### Calculated minimum optical phonon frequency and density for crystals that contain copper

Below are the minimum optical phonon frequency and density of 11 crystals that contain copper. None of these numbers are measured. They come from PBEsol calculations done in Quantum ESPRESSO.

| crystal | min. optical phonon at Γ (cm⁻¹) | density (g/cm³) |
|---|---|---|
| NbCu3 (Cu3Au type) | 91.17 | 8.816 |
| SrCu5 (P6/mmm) | 83.90 | 7.372 |
| ScCu2 (I4/mmm) | 164.85 | 6.582 |
| SrCu2Se2 (I4/mmm) | 78.81 | 6.413 |
| ScIn2Cu3O6 (C2/m) | 59.54 | 5.876 |
| ScAlCu2 (Heusler) | 121.38 | 5.771 |
| RbCu4S3 (P4/mmm) | 67.07 | 5.281 |
| TaCu3S4 (P-43m) | 88.04 | 5.218 |
| LiCuO2 (C2/m) | 155.50 | 4.570 |
| Al2Cu (I4/mcm) | 146.08 | 4.509 |
| MgCu2SiS4 (I-42m) | 82.01 | 3.505 |

At the top end of the density column sits NbCu3 with 8.816 g/cm³. At the bottom end sits MgCu2SiS4 with 3.505 g/cm³. I could not see any consistent connection between the densities and the minimum optical phonon frequencies in this set. If you take only the 3 crystals that contain sulfur, their mean density is 4.668 g/cm³. For the others it is 6.239 g/cm³. ScIn2Cu3O6 and ScAlCu2 almost match in density (5.876 g/cm³, 5.771 g/cm³), and still the minimum optical phonon frequency separates them clearly (59.54 cm⁻¹, 121.38 cm⁻¹).